## Calculated volume per atom, density and formation energy of crystals of space group Pmm2

Calculated with optB88-vdW in SIESTA, the volume per atom, density and formation energy of 10 crystals of space group Pmm2 are set out below.

\begin{tabular}{lrrr}
\hline
crystal & volume per atom (Å³) & density (g/cm³) & formation energy (eV/atom) \\
\hline
Ag2AuRu & 16.8 & 12.720 & 0.34 \\
In2CuAg3Au2 & 18.6 & 11.254 & 0.07 \\
HfTiPb2O6 & 13.7 & 8.904 & -2.77 \\
In2Cu3Ag3 & 17.5 & 8.802 & 0.21 \\
AlCu6Sn & 13.5 & 8.081 & -0.06 \\
AlCu6Ge & 12.7 & 7.875 & -0.08 \\
ZrNbSn2O6 & 14.4 & 5.964 & -2.48 \\
AlIn5As4N2 & 23.4 & 5.494 & -0.20 \\
Ni2SCl2O & 16.4 & 3.980 & -0.81 \\
TiTaNbVO8 & 18.3 & 3.796 & -2.85 \\
\hline
\end{tabular}

The values of formation energy span the interval between TiTaNbVO8, with -2.85 eV/atom, and Ag2AuRu, with 0.34 eV/atom. Where the formation energy is higher, the density is generally higher too. One departure from the tendency involves AlCu6Ge and HfTiPb2O6. Although AlCu6Ge has the higher formation energy of the two, at -0.08 eV/atom against -2.77 eV/atom, its density of 7.875 g/cm³ is lower than the 8.904 g/cm³ of HfTiPb2O6. The mean formation energy is -2.23 eV/atom for the 4 crystals that contain oxygen and 0.05 eV/atom for the remainder.